Values: ionisation energy and band gap of 9 films that contain gallium, obtained from PBEsol calculations run in Quantum ESPRESSO 7.5.

\begin{tabular}{lrrrr}
\hline
crystal & crystal structure & film & ionisation energy (eV) & band gap (eV) \\
\hline
Al2GaN3(110) & – & 9 Å, Ga at the surface & 4.584 & 0.4 \\
GaIn2P3(11-20) & P3m1 & 6.1 Å & 5.293 & 0.5 \\
AlGaInP3(010) & Cm & 5.9 Å & 5.460 & 0.5 \\
Al2GaAsP2(010) & Imm2 & 17.6 Å & 5.309 & 0.9 \\
GaIn2As2N(100) & Imm2 & 3.8 Å & 5.357 & 1.5 \\
Al3Ga2AsP4(010) & Cm & 7.8 Å & 5.529 & 1.2 \\
SrLaGaO4(100) & I4mm & 7.7 Å & 4.628 & 2.8 \\
GaInAsP(11-20) & – & 8 Å, As at the surface & 5.230 & 1.4 \\
Ga5SbAs2P2(010) & Cm & 6.0 Å & 5.046 & 0.1 \\
\hline
\end{tabular}

The ionisation energy does not follow the band gap in any clear way here. Averaged over the 6 crystals that contain phosphorus, the ionisation energy is 5.311 eV, against 4.856 eV for the remainder.